We look at 12 point defects in crystals that contain oxygen. Their change in volume per atom and distance to the site's neighbours were calculated with PET-OMat-S. The code was UPET.

| crystal | crystal structure | defect | change in volume (%) | mean distance to neighbours (Å) |
|---|---|---|---|---|
| Ag2O3 | Fdd2 | In-doped, cell of 30 atoms | 0.40 | 2.18 |
| LuYSi2O7 | C2 | 7.14% N | 0.51 | 1.70 |
| VSeO4 | P2_1/c | 3.12% Cl | 1.75 | 2.40 |
| Li2GeO3 | Cmc2_1 | Al-doped, cell of 36 atoms | -0.45 | 1.78 |
| CaSO4 | Cmcm | 25% Y | -1.07 | 2.45 |
| Al2NiO4 | spinel | Mg-doped, cell of 28 atoms | 1.19 | 2.07 |
| ZnCdO2 | P3m1 | Sn-doped, cell of 32 atoms | -0.08 | 2.06 |
| AlFe2O4 | spinel | Ge-doped, cell of 28 atoms | 2.19 | 1.80 |
| MgTiO3 | R3c | Sb-doped, cell of 40 atoms | 0.57 | 1.98 |
| HfZn2SnO6 | R3 | B-doped, cell of 40 atoms | -0.01 | 1.42 |
| LiNbO3 | R3c | Sb-doped, cell of 40 atoms | 4.23 | 2.26 |
| Cu2PbO2 | C2/c | 25% Zn | 3.06 | 1.93 |

Sb-doped LiNbO3 has the largest change in volume per atom, at 4.23 %. CaSO4 with 25% Y has the smallest, at -1.07 %. Knowing the distance to the site's neighbours of a crystal here does not help to guess its change in volume per atom. Al-doped Li2GeO3 and Ge-doped AlFe2O4 have nearly the same distance to the site's neighbours: 1.78 Å and 1.80 Å. Their change in volume per atom differs clearly: -0.45 % against 2.19 %.